Collected here are 11 films that contain cobalt together with their mean nearest-neighbour distance, surface energy and work function, as calculated in VASP with PBEsol.

| crystal | crystal structure | film | mean nearest-neighbour distance (Å) | surface energy (J/m²) | work function (eV) |
|---|---|---|---|---|---|
| TiCoSi(10-10) | P-62m | 5.2 Å | 2.390 | 3.16 | 3.79 |
| CoRu3(001) | C2/m | 4.6 Å | 2.495 | 3.15 | 5.02 |
| FeCo4(001) | C2/m | 15.8 Å | 2.400 | 2.91 | 4.66 |
| Fe3Co(010) | Immm | 4.0 Å | 2.358 | 2.72 | 4.83 |
| CoMo2S4(100) | C2/m | 11.0 Å | 2.253 | 2.64 | 3.89 |
| Co6Ir(100) | C2/m | 8.2 Å | 2.405 | 2.55 | 4.79 |
| CoNiGe2(010) | Pmn2_1 | 10.5 Å | 2.333 | 2.44 | 4.74 |
| CoNi2Cu2(110) | I4/mmm | 6.9 Å | 2.389 | 2.31 | 4.81 |
| FeCoPt2(110) | Pmmm | 4.3 Å | 2.522 | 2.03 | 5.29 |
| Co2SiGe(100) | P2_1 | 8.9 Å | 2.311 | 1.76 | 4.59 |
| Al6CoCu2Ag(11-20) | P3m1 | 6.2 Å | 2.435 | 1.39 | 4.60 |

Sorting the crystals by surface energy leaves their work function without any recognisable pattern. The surface energy ranges from 1.39 J/m² for Al6CoCu2Ag(11-20) up to 3.16 J/m² for TiCoSi(10-10).